# Calculated values: elastic constant C11, longitudinal speed of sound and elastic constant C13 of crystals that contain silver

Calculation setup: PBEsol, code unnamed. The table gives elastic constant C11, longitudinal speed of sound and elastic constant C13 for 12 crystals that contain silver.

```
crystal,structure,C11 (GPa),longitudinal speed of sound (km/s),C13 (GPa)
Co2AgW,P4/mmm,350.1,5.012,244.44
TiAgRuW,P4mm,303.6,4.848,168.24
AlAg,NiAs type,135.2,4.600,70.23
CuAg2Sn,I-4m2,126.9,3.761,99.87
LaAg2,P6/mmm,120.9,3.207,50.18
Ca3Ag3SbAs2,P-62m,113.4,4.428,47.00
AgPdSn2,P-3m1,111.7,3.732,70.22
LiTa2AgSe6,R3,89.7,3.441,46.07
Ga2CuAgSe4,I-4,86.6,4.144,55.31
GaCd2AgS4,I-42m,82.7,4.370,58.24
AlNi2AgTe4,I-42m,74.6,3.605,60.81
AgInTe2,R3m,62.4,3.080,27.99
```

- As a rule, elastic constant C13 and longitudinal speed of sound go up together here: a higher elastic constant C13 mostly comes with a higher longitudinal speed of sound.
- The tendency breaks for AgPdSn2 and Ca3Ag3SbAs2. Although the elastic constant C13 of AgPdSn2 (70.22 GPa) is higher than that of Ca3Ag3SbAs2 (47.00 GPa), the longitudinal speed of sound of AgPdSn2 (3.732 km/s) is lower than that of Ca3Ag3SbAs2 (4.428 km/s).
- Of all entries, Co2AgW has the highest longitudinal speed of sound, at 5.012 km/s. AgInTe2 has the lowest, at 3.080 km/s.